### Computed shear modulus and minimum direct gap for a set of crystals that contain gold

Listed in this table are 12 crystals that contain gold, together with their shear modulus and minimum direct gap. All values were calculated with PBEsol using Quantum ESPRESSO 7.5.

| crystal | structure | shear modulus (GPa) | minimum direct gap (eV) |
|---|---|---|---|
| HfAlAu | half-Heusler | 63.41 | 0.668 |
| TiAlAu | half-Heusler | 58.25 | 0.758 |
| ZrAlAu | half-Heusler | 57.66 | 0.451 |
| TiGaAu | half-Heusler | 49.60 | 0.926 |
| ScAuGe | half-Heusler | 44.92 | 0.884 |
| Ba2AuP | Heusler | 24.99 | 0.747 |
| AuIrTe2 | R-3m | 23.85 | 1.099 |
| NbAu3Te3Se | R3m | 17.74 | 1.218 |
| CsAu | CsCl type | 8.27 | 1.309 |
| KAu3Se2 | P-3m1 | 8.01 | 1.373 |
| CsAu3Se2 | P-3m1 | 6.49 | 1.839 |
| Au4BrN | P-43m | 3.09 | 1.036 |

The minimum direct gap generally decreases as the shear modulus increases. Where the shear modulus is higher, the minimum direct gap is for the most part smaller. The tendency does not hold for CsAu and Au4BrN. With a shear modulus of 8.27 GPa, CsAu lies above Au4BrN at 3.09 GPa, yet the minimum direct gap of CsAu is larger, with 1.309 eV against 1.036 eV. The same irregularity appears in the comparison of TiGaAu with Ba2AuP. Here the shear modulus of TiGaAu (49.60 GPa) is higher than that of Ba2AuP (24.99 GPa), and yet the minimum direct gap of TiGaAu is larger, 0.926 eV against 0.747 eV.